**Calculated band gaps for crystals that contain oxygen**

Calculated band gaps of 10 crystals that contain oxygen (HSE06, Quantum ESPRESSO). Structures were relaxed beforehand with r2SCAN. Unlike the other columns, the mean atomic mass is taken from the formula.

```
crystal            mean atomic mass (u)  band gap (eV)
MgCd3O4 (P-4m2)                    53.2           1.35
Ti2N2O (I4/mmm)                    27.9           1.74
Sr2PdO3 (Immm)                     54.9           1.86
SrTiO3 (I4/mcm)                    36.7           3.40
Ba3ZrTi2O9 (Pmm2)                  49.5           3.60
HfNbNO3 (P2_1)                     55.6           3.71
CdTiO3 (Pna2_1)                    41.7           3.82
Hf3TiO8 (C222)                     59.3           4.67
Sr3ZrHfO7 (I4mm)                   53.7           4.84
TiSiO4 (Pmc2_1)                    23.3           5.45
```

The band gap ranges from 1.35 eV for MgCd3O4 to 5.45 eV for TiSiO4. These entries show no clear dependence of the band gap on the mean atomic mass. The mean band gap is 4.41 eV among the 3 crystals that contain hafnium and 3.03 eV among the others. For MgCd3O4 the mean atomic mass is 53.2 u and the band gap 1.35 eV, for Sr3ZrHfO7 they are 53.7 u and 4.84 eV. Similar mean atomic mass, clearly different band gap. These calculations do not show whether all of these crystals can be made. Some exist only on paper.